### Calculated volume per atom and density of crystals that contain germanium

The entries in the table are the volume per atom and density of 10 crystals that contain germanium, computed with PET-OMAD-S in UPET. The mean atomic mass in the table is not a result of the calculations but follows directly from the chemical formula.

```json
[
  {"crystal": "GePb", "structure": "wurtzite", "mean atomic mass (u)": 140, "volume per atom (Å³)": 31.67, "density (g/cm³)": 7.336},
  {"crystal": "Ti3Ir3Si2Ge", "structure": "P-6", "mean atomic mass (u)": 94, "volume per atom (Å³)": 14.45, "density (g/cm³)": 10.844},
  {"crystal": "Ge3Te2Se", "structure": "P-3m1", "mean atomic mass (u)": 92, "volume per atom (Å³)": 24.24, "density (g/cm³)": 6.302},
  {"crystal": "Pd2SiGe", "structure": "Pmn2_1", "mean atomic mass (u)": 78, "volume per atom (Å³)": 15.16, "density (g/cm³)": 8.589},
  {"crystal": "ScRuGe", "structure": "P-62m", "mean atomic mass (u)": 73, "volume per atom (Å³)": 15.75, "density (g/cm³)": 7.686},
  {"crystal": "LiLaGeP2", "structure": "Pmmm", "mean atomic mass (u)": 56, "volume per atom (Å³)": 18.69, "density (g/cm³)": 4.984},
  {"crystal": "CoNiSiGe", "structure": "P2_1", "mean atomic mass (u)": 55, "volume per atom (Å³)": 11.50, "density (g/cm³)": 7.881},
  {"crystal": "Ge2N2O", "structure": "Cmc2_1", "mean atomic mass (u)": 38, "volume per atom (Å³)": 13.82, "density (g/cm³)": 4.549},
  {"crystal": "GeO2", "structure": "P4_12_12", "mean atomic mass (u)": 35, "volume per atom (Å³)": 14.82, "density (g/cm³)": 3.907},
  {"crystal": "Ti3GeO8", "structure": "Pmmm", "mean atomic mass (u)": 29, "volume per atom (Å³)": 10.11, "density (g/cm³)": 4.712}
]
```

Of the crystals listed, GePb has the largest volume per atom, 31.67 Å³, and Ti3GeO8 the smallest, 10.11 Å³. There is a general tendency in the table for the mean atomic mass to be higher when the volume per atom is larger. LiLaGeP2 and Ti3Ir3Si2Ge go against this trend. LiLaGeP2 has the larger volume per atom of the two (18.69 Å³ against 14.45 Å³), yet its mean atomic mass, 56 u, is lower than that of Ti3Ir3Si2Ge, 94 u. If we separate the 3 crystals that contain oxygen from the others, their mean volume per atom is 12.92 Å³ against 18.78 Å³.